# Calculated substitution energy, density of states near the Fermi level and distance to the site's neighbours of bromine-doped crystals

We consider 9 bromine-doped crystals. For each of them, substitution energy, density of states near the Fermi level and distance to the site's neighbours were calculated with r2SCAN, using VASP.

```
crystal   crystal structure                      defect  substitution energy (eV)  DOS within 0.4 eV of the Fermi level (states/eV per atom)  mean distance to neighbours (Å)
Cd3TeSe2              P-3m1  Br-doped, cell of 24 atoms                     −1.46                                                        0.1                             3.05
PdTe2             CdI2 type  Br-doped, cell of 27 atoms                     −0.13                                                        0.5                             2.78
PdTe              NiAs type  Br-doped, cell of 32 atoms                      0.10                                                        0.5                             2.92
InAuTe2                 R3m  Br-doped, cell of 28 atoms                      0.12                                                        0.2                             3.22
PdSe2                  Pa-3  Br-doped, cell of 24 atoms                      0.26                                                        0.5                             2.78
PtBiTe                P2_13  Br-doped, cell of 24 atoms                      0.32                                                        0.4                             2.89
CuAsS                  Pnma  Br-doped, cell of 24 atoms                      0.78                                                        0.2                             2.63
HfC               rock salt  Br-doped, cell of 32 atoms                      2.75                                                        0.2                             2.55
CdO               rock salt  Br-doped, cell of 32 atoms                      3.03                                                        0.0                             2.63
```

Next we compare the substitution energy with the distance to the site's neighbours. Crystals with a higher substitution energy mostly have a smaller distance to the site's neighbours. An example against the trend is Br-doped InAuTe2 compared with Br-doped PdTe2. With 0.12 eV against −0.13 eV, Br-doped InAuTe2 has the higher substitution energy. Its distance to the site's neighbours, however, is larger: 3.22 Å against 2.78 Å. Look at the column for the distance to the site's neighbours. Its largest entry, 3.22 Å, is that of Br-doped InAuTe2. Its smallest entry, 2.55 Å, is that of Br-doped HfC.

We consider neutral defects only. Each energy assumes that atoms are exchanged with the pure elements.